Band gaps across crystals that contain oxygen

Here we have 11 crystals that contain oxygen, and the table gives their band gaps as we calculate them with PBE in CP2K. The geometry comes from another method: we relax each crystal structure with PBEsol before computing anything else. We work out the mean atomic mass from the formula, so it isn't a result of the calculations.

```
crystal      structure  band gap (eV)  mean atomic mass (u)
Sr4RhSbO8         C2/m           0.00                  50.2
TaWO4             Cmmm           0.00                  71.5
LaCrBiO         P4/nmm           0.00                 104.0
LaYNb2O8            C2           3.54                  45.1
HfVO4            P-4m2           0.00                  48.9
RbAlO2           Fd-3m           3.49                  36.1
TiGeO4            Pmmm           1.37                  30.7
Al5InAg6O12      P-31m           1.38                  45.4
Li2H2SeO5         P2_1           4.14                  17.5
Sr2TiPbO6        Fm-3m           1.94                  52.6
ZrTiGe2O8         Pmm2           1.99                  34.4
```

For LaYNb2O8 we find a mean atomic mass of 45.1 u and a band gap of 3.54 eV. For Al5InAg6O12 the mean atomic mass is about the same, 45.4 u, but the band gap is clearly different, 1.38 eV. When the mean atomic mass goes up, the band gap mostly goes down. Not every pair follows it. LaYNb2O8 has a mean atomic mass of 45.1 u and TiGeO4 one of 30.7 u, but the band gap of LaYNb2O8 is 3.54 eV, which is larger than the 1.37 eV of TiGeO4.

PBE tends to give band gaps that are smaller than measured.